## Calculated outward shift of the neighbours, maximum shift of a host atom and defect formation energy of point defects in crystals that contain copper

The table below gives calculated values of the outward shift of the neighbours, maximum shift of a host atom and defect formation energy for 14 point defects in crystals that contain copper. All calculations used LDA as implemented in VASP 6.6.1.

```
crystal    crystal structure                                                                        defect  mean outward shift of neighbours (Å)  max. shift of a host atom (Å)  defect formation energy (eV)
Mg2Cu3Ag                R-3m                                           Cu-on-Ag antisite, cell of 24 atoms                                 -0.08                            0.1                         -0.07
CoNiCu                  P3m1                                           Cu-on-Co antisite, cell of 27 atoms                                  0.02                            0.0                          0.06
CuSn               NiAs type                                                  Cu vacancy, cell of 31 atoms                                 -0.07                            0.1                          0.56
Be3Cu                   C2/m                                    Be vacancy (site 1 of 3), cell of 23 atoms                                 -0.03                            0.2                          0.96
TaCo3CuW                 R3m                                           Co-on-Ta antisite, cell of 24 atoms                                 -0.05                            0.3                          1.16
Cu7Pd                   Pmmm                                    Cu vacancy (site 1 of 4), cell of 31 atoms                                 -0.03                            0.1                          1.33
TiCu                  P4/nmm  Ti-on-Cu antisite, −1.5% biaxial strain in the (001) plane, cell of 32 atoms                                  0.02                            0.1                          1.63
Cu2IN                  I-4m2                                                  Cu vacancy, cell of 35 atoms                                  0.04                            0.2                          1.74
ZnCuO2                  P3m1                           O vacancy (next to 3 Cu and 1 Zn), cell of 35 atoms                                  0.47                            0.8                          2.40
YCu4Pt                 F-43m                                                  Pt vacancy, cell of 23 atoms                                  0.02                            0.0                          2.62
EuCuAs              P6_3/mmc                                           Cu-on-As antisite, cell of 24 atoms                                  0.01                            0.0                          2.92
Mg4CdCuO6               P2/m                                     O vacancy (site 1 of 4), cell of 23 atoms                                  0.02                            0.2                          3.92
CdCu2O4             I4_1/amd                                                  Cd vacancy, cell of 27 atoms                                  0.08                            0.1                          4.70
MgCuO2              I4_1/amd                                                  Mg vacancy, cell of 31 atoms                                  0.18                            0.4                          6.74
```

With few exceptions, the outward shift of the neighbours is larger where the defect formation energy is higher. For the Cu vacancy in Cu7Pd and the Cu-on-Co antisite in CoNiCu, the trend does not hold: the defect formation energy is 1.33 eV for the Cu vacancy in Cu7Pd and 0.06 eV for the Cu-on-Co antisite in CoNiCu, whereas the outward shift of the neighbours is -0.03 Å and 0.02 Å, respectively, so the outward shift of the neighbours of the Cu vacancy in Cu7Pd is smaller. Likewise, the Cu-on-As antisite in EuCuAs shows a higher defect formation energy than the Cu vacancy in Cu2IN (2.92 eV and 1.74 eV, respectively) but an outward shift of the neighbours that is smaller (0.01 Å against 0.04 Å).